## Calculated distance to the site's neighbours and change in volume per atom for gallium-doped crystals

I ran PBE calculations in Quantum ESPRESSO for 13 gallium-doped crystals, and the table gives their distance to the site's neighbours and change in volume per atom.

| crystal | crystal structure | defect | mean distance to neighbours (Å) | change in volume (%) |
|---|---|---|---|---|
| ZnCdO2 | P3m1 | Ga-doped, cell of 36 atoms | 1.889 | -1.8 |
| Na2PtO3 | Fddd | Ga-doped, cell of 24 atoms | 2.073 | -0.7 |
| CaCdO2 | P4/mmm | Ga-doped, +3.6% biaxial strain in the (001) plane, cell of 32 atoms | 2.138 | -0.6 |
| Zn3HgSeS3 | P3m1 | Ga-doped, cell of 32 atoms | 2.488 | -0.5 |
| Li2AuGe | F-43m | Ga-doped, cell of 32 atoms | 2.722 | -0.1 |
| ZnCd3Te3Se | R3m | Ga-doped, cell of 32 atoms | 2.763 | 0.0 |
| MgGeN2 | P3m1 | Ga-doped, −0.5% biaxial strain in the (0001) plane, cell of 36 atoms | 1.867 | 0.3 |
| NiSi2 | fluorite | Ga-doped, cell of 24 atoms | 2.413 | 0.4 |
| SiC | R-3m | Ga-doped, cell of 28 atoms | 2.040 | 1.0 |
| NiCu6Pt | P4/mmm | Ga-doped, cell of 32 atoms | 2.590 | 1.0 |
| MgZn5O6 | Cm | Ga-doped, cell of 24 atoms | 1.919 | 1.1 |
| NiO | R-3m | Ga-doped, cell of 28 atoms | 2.034 | 1.2 |
| Si3Ge3N8 | C2 | Ga-doped, cell of 28 atoms | 1.942 | 2.2 |

The change in volume per atom does not follow the distance to the site's neighbours in any clear way here. Although Ga-doped ZnCdO2 and Ga-doped MgGeN2 match closely in distance to the site's neighbours (1.889 Å against 1.867 Å), their change in volume per atom is clearly different (-1.8 % against 0.3 %).